### Results for crystals that contain lead: electronic permittivity, elastic constant C12 and Debye temperature

For 7 crystals that contain lead, the table gives the electronic permittivity, elastic constant C12 and Debye temperature calculated with PBEsol in the unnamed plane-wave code.

```
crystal             electronic relative permittivity  C12 (GPa)  elastic Debye temperature (K)
Ba2Ti3PbO9 (P-3m1)                               7.3     110.81                            570
Ba4PbO5 (I4/m)                                   5.3      55.74                            286
TiZn2PbO6 (R3)                                   6.7     146.41                            437
CaTi2PbO6 (P4mm)                                 6.3     101.49                            414
BaSn2PbO6 (P4/mmm)                               5.5      94.52                            459
CaPbO3 (R-3)                                     4.9     108.75                            356
Pb5Br8Cl2 (P4/n)                                 6.3      30.46                            154
```

Of all entries, Ba2Ti3PbO9 has the highest Debye temperature, at 570 K, and Pb5Br8Cl2 the lowest, at 154 K. The table shows a tendency for a higher elastic constant C12 to go along with a higher Debye temperature. One exception is CaPbO3: its elastic constant C12 is higher than that of BaSn2PbO6 (108.75 GPa against 94.52 GPa), yet its Debye temperature is lower (356 K against 459 K). The 3 crystals that contain titanium have a mean Debye temperature of 474 K, the others one of 314 K.